## Films that contain oxygen, with band gap, ionisation energy and electron affinity

Listed: band gap, ionisation energy and electron affinity of 16 films that contain oxygen, computed with PBE in CP2K. Structures were relaxed beforehand with r2SCAN, not with the method used here.

| crystal | crystal structure | film | band gap (eV) | ionisation energy (eV) | electron affinity (eV) |
|---|---|---|---|---|---|
| ZrO2(010) | P2_1/c | 10.4 Å | 2.08 | 3.615 | 1.5 |
| Y2O3(010) | Pccn | 18.2 Å | 2.13 | 3.918 | 1.8 |
| CsAuO(100) | Cmcm | 8.7 Å | 0.99 | 2.876 | 1.9 |
| HfO2(100) | C2/m | 12.6 Å | 3.53 | 5.634 | 2.1 |
| PbSO3(010) | P2_1/m | 5.3 Å | 3.44 | 6.114 | 2.7 |
| Ba2YTaO6(110) | Fm-3m | 8.9 Å | 2.21 | 5.304 | 3.1 |
| LuPO4(110) | I4_1/amd | 4.8 Å | 4.29 | 7.452 | 3.2 |
| YNbO4(010) | Imm2 | 9.9 Å | 3.43 | 6.646 | 3.2 |
| Ta2O5(010) | Cmmm | 19.7 Å | 0.96 | 5.534 | 4.6 |
| NbVO5(010) | Cm | 5.5 Å | 1.83 | 6.700 | 4.9 |
| NbSi2BiO8(100) | I-4m2 | 10.2 Å | 1.74 | 6.619 | 4.9 |
| Ag2CO3(001) | P2_1/m | 14.8 Å | 0.82 | 6.311 | 5.5 |
| SiGeO4(110) | I4_1md | 8.6 Å | 3.01 | 8.668 | 5.7 |
| GeO2(001) | P4_12_12 | 7.2 Å | 2.25 | 8.026 | 5.8 |
| Au2O3(010) | Fdd2 | 6.4 Å | 0.20 | 6.575 | 6.4 |
| SnO2(001) | Pbcn | 13.1 Å | 0.54 | 7.098 | 6.6 |

- A higher ionisation energy mostly goes with a larger electron affinity here.
- The trend is not followed by LuPO4(110) and Au2O3(010). The ionisation energy of LuPO4(110) is higher (7.452 eV, against 6.575 eV for Au2O3(010)), while the electron affinity of LuPO4(110), at 3.2 eV, is smaller than the 6.4 eV of Au2O3(010).
- The tendency is also broken by YNbO4(010) and Ag2CO3(001). The ionisation energy of YNbO4(010) is higher than that of Ag2CO3(001) (6.646 eV compared with 6.311 eV), yet YNbO4(010) shows a smaller electron affinity (3.2 eV compared with 5.5 eV).
- The ionisation energy of HfO2(100) (5.634 eV) is close to that of Ta2O5(010) (5.534 eV). Their electron affinity, however, is 2.1 eV and 4.6 eV respectively.